Calculations with PBEsol in the unnamed plane-wave code gave the ionisation energy, mean nearest-neighbour distance and minimum direct gap of the 13 films with (100) faces listed here.

| crystal | crystal structure | film | ionisation energy (eV) | mean nearest-neighbour distance (Å) | minimum direct gap (eV) |
|---|---|---|---|---|---|
| GaInO3(100) | – | 13 Å, In at the surface | 6.7 | 1.907 | 1.852 |
| MgTaNbO6(100) | P-42_1m | 9.5 Å | 8.0 | 1.909 | 2.877 |
| KLaTi2O6(100) | I-42m | 8.2 Å | 6.1 | 1.993 | 2.341 |
| BeAg2SnS4(100) | I-4 | 11.3 Å | 5.4 | 2.213 | 1.224 |
| GeSn2C(100) | Pmn2_1 | 3.9 Å | 4.7 | 2.217 | 0.942 |
| MgZn4S5(100) | Imm2 | 3.8 Å | 6.2 | 2.252 | 2.962 |
| SrCu2SiS4(100) | I-42m | 12.3 Å | 4.8 | 2.273 | 1.550 |
| Zn5Te2S3(100) | C2 | 17.8 Å | 5.5 | 2.351 | 1.155 |
| Zn5TeSe4(100) | I-4m2 | 4.1 Å | 5.4 | 2.384 | 2.010 |
| ThSO(100) | P4/nmm | 3.9 Å | 6.5 | 2.449 | 3.486 |
| Ga2InAs3(100) | Imm2 | 8.2 Å | 4.9 | 2.468 | 1.097 |
| Sr2ZnAsP(100) | Cmc2_1 | 8.4 Å | 3.2 | 2.597 | 0.606 |
| Ba2HfSe4(100) | I4/mmm | 7.7 Å | 4.3 | 2.751 | 0.992 |

ThSO(100) had the largest minimum direct gap in the table (3.486 eV), and Sr2ZnAsP(100) had the smallest minimum direct gap (0.606 eV). Crystals with a larger minimum direct gap mostly had a higher ionisation energy as well.

KLaTi2O6(100) and GaInO3(100) did not follow this tendency. KLaTi2O6(100) had the larger minimum direct gap of the two (2.341 eV against 1.852 eV), but its ionisation energy of 6.1 eV was lower than the 6.7 eV of GaInO3(100). SrCu2SiS4(100) also departed from the tendency when compared with Zn5Te2S3(100). Its minimum direct gap was larger (1.550 eV against 1.155 eV), but its ionisation energy was lower (4.8 eV against 5.5 eV). Averaged over the 4 crystals that contain oxygen, the minimum direct gap was 2.639 eV. For the remaining crystals the mean was 1.393 eV.